Calculated values of elastic constant C33, transverse speed of sound and elastic constant C12 for 9 crystals that contain germanium follow. Method: PBEsol. Program: VASP.

```
crystal             C33 (GPa)  transverse speed of sound (km/s)  C12 (GPa)
CsGeI2Cl (P4/mmm)        56.4                               1.7          5
GeSn (P3m1)             101.2                               2.1         36
ZnGeSn2O6 (R3)          201.9                               2.8        168
GeSb2O6 (P-31m)         112.9                               2.9        128
GeS (R3m)                58.2                               2.9         29
Sc2GeS (R-3m)           148.0                               3.1         67
ZrGeO4 (R-3m)           211.6                               3.2        178
HfSiGeSnO8 (I-4m2)      438.6                               3.7         75
Si7Ge (I-42m)           151.8                               4.7         60
```

CsGeI2Cl sits at the bottom in transverse speed of sound with 1.7 km/s. Si7Ge sits at the top with 4.7 km/s. In most cases, the transverse speed of sound is higher where the elastic constant C33 is higher. One case against the trend: for ZnGeSn2O6 the elastic constant C33 is 201.9 GPa and the transverse speed of sound is 2.8 km/s, for Sc2GeS the elastic constant C33 is 148.0 GPa and the transverse speed of sound is 3.1 km/s. The higher elastic constant C33 here comes with the lower transverse speed of sound.